The table below lists the calculated band gap and maximum atomic spin moment of 18 crystals of space group R3, obtained with SCAN in VASP. The geometries were taken from an earlier relaxation carried out with PBEsol. The mean atomic mass is included for reference. It follows from the formula and is not an outcome of the calculations. As with any such study, the calculations do not show which of these crystals can be made, and some of them have only ever existed on paper.

| crystal | band gap (eV) | mean atomic mass (u) | max. spin moment of an atom (μB) |
|---|---|---|---|
| FeRuBi2O6 | 0.000 | 67.1 | 3.944 |
| BaFe2SnO6 | 1.337 | 46.4 | 3.973 |
| LaFeBi2O6 | 1.839 | 70.9 | 4.086 |
| Ti2MnCoO6 | 0.000 | 30.6 | 3.983 |
| AlFe2BiO6 | 1.268 | 44.4 | 3.967 |
| Fe2RuBiO6 | 0.000 | 51.8 | 3.910 |
| CrCuSn2O6 | 0.000 | 44.9 | 2.823 |
| FeRuBiSbO6 | 0.000 | 58.4 | 3.941 |
| Ti2AlGaO6 | 0.000 | 28.8 | 0.910 |
| Al2RuBiO6 | 0.000 | 46.0 | 0.000 |
| ScFeBi2O6 | 1.825 | 61.5 | 4.100 |
| Ni3TeO6 | 1.114 | 40.0 | 1.664 |
| GaFe3O6 | 0.000 | 33.3 | 4.019 |
| Ti2MnSnO6 | 1.520 | 36.5 | 4.499 |
| InNi2SbO6 | 1.092 | 45.0 | 1.626 |
| ScFeBiSbO6 | 1.661 | 52.8 | 4.076 |
| LaFeSb2O6 | 1.401 | 53.4 | 4.075 |
| VAl6GaO12 | 1.157 | 23.7 | 1.822 |

Looking down the table, the crystals with a larger band gap mostly show a larger maximum atomic spin moment as well. Still, there are departures from the trend, such as VAl6GaO12 and Ti2MnCoO6. Here VAl6GaO12 has the larger band gap, at 1.157 eV against 0.000 eV, while its maximum atomic spin moment is smaller, at 1.822 μB against 3.983 μB.

The tendency fails for Ni3TeO6 and GaFe3O6 too. Here Ni3TeO6 is the one with the larger band gap, 1.114 eV as opposed to 0.000 eV, while its maximum atomic spin moment is smaller than that of GaFe3O6 (1.664 μB and 4.019 μB). Of the crystals in the table, 4 contain aluminium. Their mean maximum atomic spin moment is 1.675 μB, against 3.623 μB for the others.